## Point defects in crystals that contain tungsten: gap between filled and empty levels and defect formation energy

I ran rVV10 calculations in the unnamed plane-wave code on 8 point defects in crystals that contain tungsten to get their gap between filled and empty levels and defect formation energy. The table gives the results.

```
crystal     crystal structure                                            defect  gap between filled and empty levels (eV)  defect formation energy (eV)
WMo3Te8                  Pmm2        Te vacancy (site 3 of 4), cell of 23 atoms                                       0.2                         2.716
W3MoTeSe7                  Cm        Se vacancy (site 5 of 7), cell of 23 atoms                                       0.5                         3.031
W4Te7Se                    Cm                  O interstitial, cell of 25 atoms                                       0.7                        −1.322
WMoTe4                  P-6m2                  W interstitial, cell of 25 atoms                                       0.0                         3.226
WMo2Te4Se2              P-6m2                  H interstitial, cell of 37 atoms                                       0.0                         0.580
WTeS                    P-6m2  W-on-Te antisite (site 2 of 2), cell of 36 atoms                                       0.0                         3.507
W3MoS8                  P-6m2  Mo-on-W antisite (site 2 of 2), cell of 36 atoms                                       0.8                        −0.232
WMoTe3S                  P3m1                 Te interstitial, cell of 25 atoms                                       0.0                         4.163
```

Where the gap between filled and empty levels is larger, the defect formation energy tends to be lower, with some exceptions. An exception I find is the Se vacancy in W3MoTeSe7, whose gap between filled and empty levels (0.5 eV) is larger than that of the H interstitial in WMo2Te4Se2 (0.0 eV) while its defect formation energy (3.031 eV) is higher than that of the H interstitial in WMo2Te4Se2 (0.580 eV). For the defect energies I assume neutral defects and atoms exchanged with the pure elements.